**Formation energy, volume per atom, band gap and effective hole mass of crystals of space group R3m that contain selenium**

This section treats 7 crystals of space group R3m that contain selenium. The table gives their formation energy, volume per atom, band gap and effective hole mass, each computed with PBE+D3(BJ) in VASP.

| crystal | formation energy (eV/atom) | volume per atom (Å³) | band gap (eV) | hole mass (mₑ) |
|---|---|---|---|---|
| Al4TeSeS2 | −0.64 | 24.2 | 0.325 | 0.30 |
| Ga4TeSeS2 | −0.53 | 24.1 | 0.361 | 0.26 |
| Mo2TeSeS2 | −0.71 | 19.4 | 0.415 | 0.88 |
| MnBi2Te2Se2 | −0.30 | 27.8 | 0.528 | 0.13 |
| Mo2SeS3 | −0.92 | 17.7 | 0.688 | 0.74 |
| WTeSe | −0.28 | 22.1 | 0.725 | 0.96 |
| YAgTeSe | −1.01 | 25.5 | 1.042 | 0.24 |

For the band gap, YAgTeSe marks the upper end of the table at 1.042 eV, and Al4TeSeS2 marks the lower end at 0.325 eV. Across the table, the formation energy and the band gap vary without a recognizable pattern. For the 4 crystals that contain sulfur, the band gap averages 0.447 eV. The remaining crystals average 0.765 eV.